Distance to the site's neighbours and change in volume per atom in point defects in crystals that contain copper from calculations

Here, 10 point defects in crystals that contain copper are listed with their distance to the site's neighbours and change in volume per atom. Each value was computed with SOGGA in VASP 6.6.1.

| crystal | crystal structure | defect | mean distance to neighbours (Å) | change in volume (%) |
|---|---|---|---|---|
| Cu2ZnSnSe4 | I-4 | Lu-doped, cell of 32 atoms | 2.6484 | 0.3 |
| CuCSN | R3m | 25% Co | 1.8318 | -3.3 |
| In2CuAsSe2 | I-4m2 | Br-doped, cell of 30 atoms | 2.7847 | 2.0 |
| CaCuO2 | P4/mmm | Bi-doped, cell of 32 atoms | 2.4849 | 1.7 |
| InCuSe2 | I-42d | Be-doped, cell of 32 atoms | 2.2466 | -0.3 |
| Cu | fcc | 3.7% Be | 2.4792 | -0.9 |
| CuScO2 | P6_3/mmc | Hf-doped, cell of 32 atoms | 2.0848 | 0.5 |
| CuInS2 | I-42d | 10% Cd | 2.5135 | 2.6 |
| GaCuHg2Te4 | I-4 | Zn-doped, cell of 40 atoms | 2.6259 | 1.0 |
| Cu2GeO4 | I4_1/amd | Si-doped, cell of 28 atoms | 1.6565 | -1.0 |

In most cases, a larger change in volume per atom goes with a larger distance to the site's neighbours. The trend does not hold for Bi-doped CaCuO2 and Lu-doped Cu2ZnSnSe4. Bi-doped CaCuO2 has a change in volume per atom of 1.7 %, while Lu-doped Cu2ZnSnSe4 has 0.3 %. However, Bi-doped CaCuO2 has a distance to the site's neighbours of 2.4849 Å, which is smaller than the 2.6484 Å of Lu-doped Cu2ZnSnSe4. Of the crystals in the table, 3 contain indium. Their mean change in volume per atom is 1.4 %. The mean change in volume per atom of all others is -0.2 %. The table spans values of the change in volume per atom from -3.3 % to 2.6 %. The top value is found for CuInS2 with 10% Cd. The bottom value is found for CuCSN with 25% Co.